PBE calculations performed in VASP 6.6.1 provide the maximum atomic spin moment and formation energy of the 12 crystals that contain cobalt collected here. The mean atomic mass listed in the table is obtained from the formula and does not depend on the calculations.

| crystal | structure | max. spin moment of an atom (μB) | mean atomic mass (u) | formation energy (eV/atom) |
|---|---|---|---|---|
| SrCo2As4 | Fddd | 0.5 | 72.2 | -0.391 |
| SrCo9Sn2 | P4/mbm | 1.5 | 71.3 | 0.052 |
| Ga13Co4P4 | F-43m | 0.0 | 60.3 | -0.060 |
| Al10Co3Rh | P6_3/mmc | 0.0 | 39.3 | -0.503 |
| Co4B3 | C2/c | 0.3 | 38.3 | -0.272 |
| Sc2Al3Co | P6_3/mmc | 0.0 | 38.3 | -0.537 |
| ScCoGe | Pnma | 0.0 | 58.8 | -0.723 |
| Ca3Zn2Co2P4 | P-3m1 | 0.4 | 44.8 | -0.717 |
| Ba2InCo2 | C2 | 1.2 | 101.5 | 0.159 |
| FeCoNiPd | Pmm2 | 3.0 | 70.0 | -0.031 |
| Mn3Co20C6 | Fm-3m | 3.2 | 48.8 | 0.099 |
| ZrTa2CoRu | P4/mmm | 1.2 | 122.6 | -0.231 |

A higher formation energy is, for most entries, accompanied by a larger maximum atomic spin moment. Compared with Ca3Zn2Co2P4, Ga13Co4P4 combines a higher formation energy (-0.060 eV/atom versus -0.717 eV/atom) with a smaller maximum atomic spin moment (0.0 μB versus 0.4 μB), contrary to the tendency stated above.